**Calculated band gaps for crystals of space group P-6m2**

This table holds calculated band gaps for 8 crystals of space group P-6m2. The method was PBE0, run in PySCF 2.15.1. The calculations used structures already relaxed with a different method, rev-vdW-DF2. Mean atomic mass comes from the chemical formula alone. No calculation was needed for it.

| crystal | band gap (eV) | mean atomic mass (u) |
|---|---|---|
| WMoTe4 | 1.80 | 132 |
| ZnCdSeS | 1.54 | 72 |
| SiGe2C | 0.00 | 46 |
| B2AsN | 0.00 | 28 |
| WMoS4 | 2.16 | 68 |
| B2PN | 0.00 | 17 |
| WMoSe4 | 2.08 | 99 |
| B4PN3 | 0.98 | 15 |

Crystals with a larger band gap tend to have a higher mean atomic mass as well. The rule is not strict. WMoS4 is an exception. Its band gap is larger than that of WMoTe4 (2.16 eV against 1.80 eV). Yet its mean atomic mass is lower: 68 u against 132 u. Split the table in two. The 3 crystals that contain molybdenum have a mean band gap of 2.01 eV. The others have a mean of 0.50 eV.